## A computational survey of formation energy, band gap and volume per atom in crystals that contain tellurium

I calculated the formation energy, band gap and volume per atom of 19 crystals that contain tellurium with r2SCAN in VASP 6.6.1 and list the results in the table below.

```json
[
  {"crystal": "LaTe", "structure": "CsCl type", "formation energy (eV/atom)": -1.680, "band gap (eV)": 0.0, "volume per atom (Å³)": 30.684},
  {"crystal": "YTlTe2", "structure": "I4/mcm", "formation energy (eV/atom)": -1.046, "band gap (eV)": 1.5, "volume per atom (Å³)": 36.115},
  {"crystal": "MgTe", "structure": "rock salt", "formation energy (eV/atom)": -0.983, "band gap (eV)": 1.0, "volume per atom (Å³)": 26.260},
  {"crystal": "V3Cu2TeS6", "structure": "P-62m", "formation energy (eV/atom)": -0.785, "band gap (eV)": 0.0, "volume per atom (Å³)": 16.672},
  {"crystal": "HfTiTe4", "structure": "Cmmm", "formation energy (eV/atom)": -0.760, "band gap (eV)": 0.0, "volume per atom (Å³)": 30.580},
  {"crystal": "AlAgTeS", "structure": "C2", "formation energy (eV/atom)": -0.632, "band gap (eV)": 1.6, "volume per atom (Å³)": 25.433},
  {"crystal": "Pb3TeSe2", "structure": "P2/m", "formation energy (eV/atom)": -0.605, "band gap (eV)": 0.5, "volume per atom (Å³)": 31.294},
  {"crystal": "Zn3Pb3TeS5", "structure": "P3m1", "formation energy (eV/atom)": -0.570, "band gap (eV)": 0.0, "volume per atom (Å³)": 28.029},
  {"crystal": "Pb3Te2S", "structure": "I4/mmm", "formation energy (eV/atom)": -0.515, "band gap (eV)": 0.6, "volume per atom (Å³)": 32.276},
  {"crystal": "Zn5PbTe6", "structure": "P3m1", "formation energy (eV/atom)": -0.495, "band gap (eV)": 0.7, "volume per atom (Å³)": 31.045},
  {"crystal": "CdSn2Pb3Te6", "structure": "Cmmm", "formation energy (eV/atom)": -0.399, "band gap (eV)": 0.0, "volume per atom (Å³)": 32.956},
  {"crystal": "In2HgTe4", "structure": "Ama2", "formation energy (eV/atom)": -0.393, "band gap (eV)": 0.5, "volume per atom (Å³)": 36.416},
  {"crystal": "AlAgTeS", "structure": "Pmm2", "formation energy (eV/atom)": -0.385, "band gap (eV)": 0.3, "volume per atom (Å³)": 25.458},
  {"crystal": "In3Te4", "structure": "Fd-3m", "formation energy (eV/atom)": -0.360, "band gap (eV)": 0.0, "volume per atom (Å³)": 34.505},
  {"crystal": "Hg7Te5Se2", "structure": "Cm", "formation energy (eV/atom)": -0.201, "band gap (eV)": 0.0, "volume per atom (Å³)": 33.788},
  {"crystal": "Sn2Te3Se", "structure": "Pm", "formation energy (eV/atom)": -0.188, "band gap (eV)": 0.0, "volume per atom (Å³)": 32.390},
  {"crystal": "GeBi2Te2S2", "structure": "Imm2", "formation energy (eV/atom)": -0.148, "band gap (eV)": 0.0, "volume per atom (Å³)": 30.553},
  {"crystal": "GeSnBiSb3Te8", "structure": "Pm", "formation energy (eV/atom)": -0.011, "band gap (eV)": 0.0, "volume per atom (Å³)": 32.506},
  {"crystal": "Cu3SbTe4", "structure": "C2/m", "formation energy (eV/atom)": 0.002, "band gap (eV)": 0.0, "volume per atom (Å³)": 23.988}
]
```

The formation energy does not follow the volume per atom in any clear way here. At the upper end of the volume per atom values lies In2HgTe4 with 36.416 Å³. At the lower end lies V3Cu2TeS6 with 16.672 Å³. These calculations do not show whether all of these crystals can be made, and some of them exist only on paper.